### Minimum optical phonon frequency, minimum direct gap and Young's modulus computed for a set of crystals that contain indium

Each of the 15 crystals that contain indium in the table was calculated with LDA in CP2K 2026.2, and the table gives the resulting minimum optical phonon frequency, minimum direct gap and Young's modulus.

| crystal | structure | min. optical phonon at Γ (cm⁻¹) | minimum direct gap (eV) | Young's modulus (GPa) |
|---|---|---|---|---|
| AlGaIn2Sb4 | P-4m2 | 39 | 0.150 | 69 |
| In4AsP3 | I-42m | 60 | 0.272 | 84 |
| In2SeS | R3m | 43 | 0.356 | 43 |
| GaInN2 | P3m1 | 106 | 0.388 | 194 |
| GaInN2 | P-4m2 | 146 | 0.390 | 199 |
| Al2GaIn3P6 | P3m1 | 39 | 0.752 | 104 |
| Al2InSb3 | P3m1 | 37 | 0.804 | 73 |
| AlIn2AsP2 | I-4m2 | 55 | 0.841 | 91 |
| In3Br2Cl | P-6m2 | 32 | 0.888 | 11 |
| AlInCdO4 | R3m | 69 | 1.117 | 102 |
| In2PBr | R3m | 25 | 1.181 | 27 |
| Ga3InS4 | P3m1 | 21 | 1.187 | 55 |
| YInAg2S4 | I-4 | 26 | 1.296 | 25 |
| CaIn2O4 | spinel | 87 | 2.034 | 107 |
| InAlN2 | R-3m | 188 | 2.182 | 347 |

- The highest Young's modulus in the table belongs to InAlN2 (347 GPa), the lowest to In3Br2Cl (11 GPa).
- Crystals with a higher Young's modulus tend to have a higher minimum optical phonon frequency as well, though not in every case.
- The comparison of Al2GaIn3P6 with In4AsP3 runs against the tendency: the Young's modulus of Al2GaIn3P6 is higher (104 GPa against 84 GPa), whereas its minimum optical phonon frequency is lower (39 cm⁻¹ against 60 cm⁻¹).
- Of the crystals in the table, 3 contain nitrogen. Their mean Young's modulus is 247 GPa, against 66 GPa for the others.